For 12 crystals that contain zirconium, the band gaps were computed at the LDA level with PySCF 2.15.1. The values are given in the table. The crystal structures had been relaxed with r2SCAN+D3(BJ) before these calculations. Unlike the other columns, the mean atomic mass was derived from the formula rather than calculated.

| crystal | mean atomic mass (u) | band gap (eV) |
|---|---|---|
| ZrHfSn2S8 (Pm) | 63.63 | 0.750 |
| ZrS2 (CdI2 type) | 51.78 | 0.735 |
| ZrSeS2 (Pm) | 58.58 | 0.672 |
| ZrSeS (P3m1) | 67.42 | 0.522 |
| ZrTiS6 (Pm) | 41.43 | 0.503 |
| ZrPtSe2S2 (Pm) | 84.73 | 0.450 |
| ZrSe2 (P4_2/nmc) | 83.06 | 0.302 |
| Zr3Se4S2 (P-3m1) | 72.63 | 0.197 |
| Zr2TeSe2S (P3m1) | 83.34 | 0.000 |
| ZrSnSe2S2 (Pm) | 72.00 | 0.000 |
| ZrSe2 (P6_3/mmc) | 83.06 | 0.000 |
| ZrHf2Te2Se4 (P3m1) | 113.25 | 0.000 |

Crystals with a larger band gap mostly showed a lower mean atomic mass. The comparison of ZrPtSe2S2 with ZrSnSe2S2 ran counter to this: a band gap of 0.450 eV against 0.000 eV came with a mean atomic mass of 84.73 u against 72.00 u, so the mean atomic mass of ZrPtSe2S2 was higher. A second deviation was observed for ZrHfSn2S8, whose band gap of 0.750 eV exceeded the 0.503 eV of ZrTiS6, and whose mean atomic mass of 63.63 u was nonetheless higher than that of ZrTiS6 (41.43 u). For the 9 crystals that contain selenium, the mean band gap came to 0.238 eV. For the remaining crystals it came to 0.663 eV. Calculations of this kind did not establish whether all of these crystals can be made, and some exist only on paper.